Calculations with MACE-MPA-0 in MACE give the substitution energy, change in volume per atom and distance to the site's neighbours of 12 point defects in crystals that contain gold, collected in the table below.

```
crystal     crystal structure                                                                defect  substitution energy (eV)  change in volume (%)  mean distance to neighbours (Å)
AuPd                     R-3m                                            In-doped, cell of 32 atoms                     −1.33                 0.835                           2.8922
LaAl3Au                  I4mm                                            Pt-doped, cell of 25 atoms                     −1.08                −0.447                           2.4886
SrAuSi3                  I4mm  Pd-doped, +0.75% biaxial strain in the (001) plane, cell of 45 atoms                     −0.91                −0.130                           2.4684
Li2GaAu                 F-43m                                            Al-doped, cell of 32 atoms                      0.05                −0.143                           2.6935
AuSn2                    Pbca                                            Sb-doped, cell of 24 atoms                      0.06                 0.148                           2.8696
CuAuSnBi                 P3m1                                            Sb-doped, cell of 36 atoms                      0.10                 0.094                           2.8772
AuSn                NiAs type                                            Ru-doped, cell of 32 atoms                      0.31                −1.575                           2.7618
Au5Sn                     R32                                            Pb-doped, cell of 24 atoms                      0.36                 1.109                           3.0583
AuSb2                    Pa-3                                            Ga-doped, cell of 24 atoms                      0.51                −0.024                           2.8363
Sc2Au2GeSn              P-4m2                                            Zr-doped, cell of 24 atoms                      0.76                 0.208                           2.7524
TiAu2                  I4/mmm                                             V-doped, cell of 27 atoms                      1.33                −0.143                           2.8366
ScAuGe                 P6_3mc                                            In-doped, cell of 36 atoms                      1.64                 1.172                           2.8527
```

- Pb-doped Au5Sn tops the list for distance to the site's neighbours with 3.0583 Å, while Pd-doped SrAuSi3 comes last with 2.4684 Å.
- By and large, the larger the distance to the site's neighbours, the larger the change in volume per atom.
- The tendency has exceptions, among them Ru-doped AuSn and Pd-doped SrAuSi3. Although the distance to the site's neighbours of Ru-doped AuSn is larger, at 2.7618 Å against 2.4684 Å, its change in volume per atom is smaller: −1.575 % against −0.130 %.
- Take V-doped TiAu2 and In-doped ScAuGe. Their distances to the site's neighbours almost coincide at 2.8366 Å and 2.8527 Å, but their changes in volume per atom, −0.143 % and 1.172 %, are clearly apart.

Only neutral defects are considered, and the energies count atoms as exchanged with the pure elements.